The table lists maximum shift of a host atom, defect formation energy and outward shift of the neighbours for 9 point defects in crystals that contain selenium. All values were calculated with PBE in GPAW 26.7.0.

```
crystal     crystal structure                                                                  defect  max. shift of a host atom (Å)  defect formation energy (eV)  mean outward shift of neighbours (Å)
Ba3Se2S                 P-6m2                              Ba vacancy (site 2 of 4), cell of 35 atoms                          0.330                          6.42                                 0.201
Zn2SeS                   C222  Zn vacancy, +0.75% biaxial strain in the (110) plane, cell of 31 atoms                          0.144                          3.54                                −0.059
Cd3TeSeS                 P3m1                    Cd vacancy (next to 3 Se and 1 Te), cell of 23 atoms                          0.281                          2.73                                −0.182
Hf3Te3Se2S                  –                       Te vacancy (site 2 of 3), sheet, cell of 26 atoms                          0.317                          2.35                                 0.305
Cd4Se3S                 Pm-3m                                            Se vacancy, cell of 31 atoms                          0.226                          1.42                                 0.077
PdSe2                    Pa-3                                            Pd vacancy, cell of 23 atoms                          0.070                          0.73                                 0.040
PtSe2                       –                              Se-on-Pt antisite, sheet, cell of 36 atoms                          0.144                          0.57                                 0.142
MnGa2Se4                I-42m                                     Ga-on-Mn antisite, cell of 28 atoms                          0.058                          0.18                                −0.045
MnSe                     R-3m                                            Mn vacancy, cell of 27 atoms                          0.114                         −0.28                                 0.099
```

The highest defect formation energy belongs to the Ba vacancy in Ba3Se2S, at 6.42 eV. The lowest belongs to the Mn vacancy in MnSe, at −0.28 eV. The defect formation energy and the maximum shift of a host atom tend to rise together. Crystals with a higher defect formation energy mostly have a larger maximum shift of a host atom. Compare the Zn vacancy in Zn2SeS with the Te vacancy in Hf3Te3Se2S. The defect formation energy of the Zn vacancy in Zn2SeS is higher, at 3.54 eV against 2.35 eV. The maximum shift of a host atom of the Zn vacancy in Zn2SeS is smaller, at 0.144 Å against 0.317 Å. This breaks the trend. A mean defect formation energy of 3.29 eV holds for the 5 crystals that contain sulfur. The remaining ones average 0.30 eV.